## Density of states near the Fermi level, defect formation energy and maximum shift of a host atom for a set of point defects in crystals that contain gallium

We calculate the density of states near the Fermi level, defect formation energy and maximum shift of a host atom of 10 point defects in crystals that contain gallium with PBE, using the unnamed plane-wave code, and collect the values in the table below.

```
crystal        crystal structure                                             defect  DOS within 0.4 eV of the Fermi level (states/eV per atom)  defect formation energy (eV)  max. shift of a host atom (Å)
Ga2InAu2                P6_3/mmc                Au-on-In antisite, cell of 30 atoms                                                       0.38                          0.63                          0.055
GaInAsN                      R3m                As-on-In antisite, cell of 28 atoms                                                       0.09                          2.05                          0.149
Y2Ga8Co                   P4/mmm         Ga vacancy (site 2 of 3), cell of 32 atoms                                                       0.34                          0.86                          0.143
GaInAg9Bi                   P3m1                  Ag interstitial, cell of 37 atoms                                                       0.29                          0.73                          2.499
AlGa2In3Te4S4                 Pm   Ga-on-S antisite (site 2 of 4), cell of 28 atoms                                                       0.26                          1.37                          0.622
GaIn6Sb7                     R3m  In-on-Sb antisite (site 5 of 7), cell of 42 atoms                                                       0.16                          1.27                          0.051
GaIn6Sb                    P-6m2                   H interstitial, cell of 25 atoms                                                       0.47                          0.48                          0.733
GaInSbP                      R3m                   H interstitial, cell of 29 atoms                                                       0.20                          0.59                          0.834
BaCaGa4P4                  P-3m1                   F interstitial, cell of 31 atoms                                                       0.11                         -3.25                          0.230
Ga2AsN                        Cm          N vacancy (site 1 of 4), cell of 31 atoms                                                       0.13                          1.35                          0.831
```

The maximum shift of a host atom ranges from 0.051 Å for the In-on-Sb antisite in GaIn6Sb7 to 2.499 Å for the Ag interstitial in GaInAg9Bi. Comparing the maximum shift of a host atom with the defect formation energy, we see no consistent pattern in this table.

The defects are neutral, and their energies refer to atoms exchanged with the pure elements.